### Band gaps of crystals that contain lanthanum

For this exercise we take 10 crystals that contain lanthanum and tabulate their band gaps, values that were calculated with PBE0 using VASP. The crystal structures used here had been relaxed beforehand with another method, r2SCAN. Note that the column for the mean atomic mass comes from the formula alone and not from the calculations.

```
crystal       structure  mean atomic mass (u)  band gap (eV)
LaAg2SbSe2O2       P4mm                    83            1.3
LaAg2BiSe2O2       P4mm                    94            1.8
La4PdO8            Cmmm                    61            3.5
LaFeBi2O6            R3                    71            3.9
La4PtO8            Cmmm                    68            4.1
La2Al3BiO9        P-3m1                    47            5.1
La2Sn2O7          Fd-3m                    57            5.2
LaYSc2O6          P-3m1                    41            5.7
LaTaO4             P2/c                    64            6.3
La4LuSc3O12         P-1                    53            6.6
```

There is a general tendency for the mean atomic mass to be lower in crystals whose band gap is larger, even if not every pair follows it. One exception is LaTaO4 compared with La2Al3BiO9. Its band gap of 6.3 eV exceeds the 5.1 eV of La2Al3BiO9, while its mean atomic mass of 64 u is higher than the 47 u of La2Al3BiO9. The band gap ranges from 1.3 eV for LaAg2SbSe2O2 up to 6.6 eV for La4LuSc3O12.